This entry gives the calculated longitudinal speed of sound, elastic constant C44, transverse speed of sound and maximum atomic spin moment for 7 crystals that contain platinum, obtained with r2SCAN in the unnamed code.

\begin{tabular}{lrrrr}
\hline
crystal & longitudinal speed of sound (km/s) & C44 (GPa) & transverse speed of sound (km/s) & max. spin moment of an atom (μB) \\
\hline
Al2CoPt (Heusler) & 5.610 & 120.52 & 3.1 & 1.3 \\
Co3Ni2Pt (I4\_1/amd) & 5.604 & 164.75 & 3.0 & 2.0 \\
CoPt3 (Cu3Au type) & 4.505 & 119.44 & 2.3 & 2.3 \\
CrPt4 (I4/m) & 4.216 & 80.43 & 2.0 & 3.2 \\
CoPtCl6 (R-3) & 4.049 & 31.04 & 2.3 & 2.6 \\
MnPtSb (half-Heusler) & 4.003 & 44.36 & 1.9 & 4.1 \\
CoPtF6 (R-3) & 3.588 & 48.59 & 2.1 & 2.7 \\
\hline
\end{tabular}

Crystals with a higher elastic constant C44 tend to have a higher longitudinal speed of sound as well, though not in every case. Compared with CoPtCl6, CoPtF6 has a higher elastic constant C44 (48.59 GPa against 31.04 GPa) and still a longitudinal speed of sound that is lower (3.588 km/s against 4.049 km/s).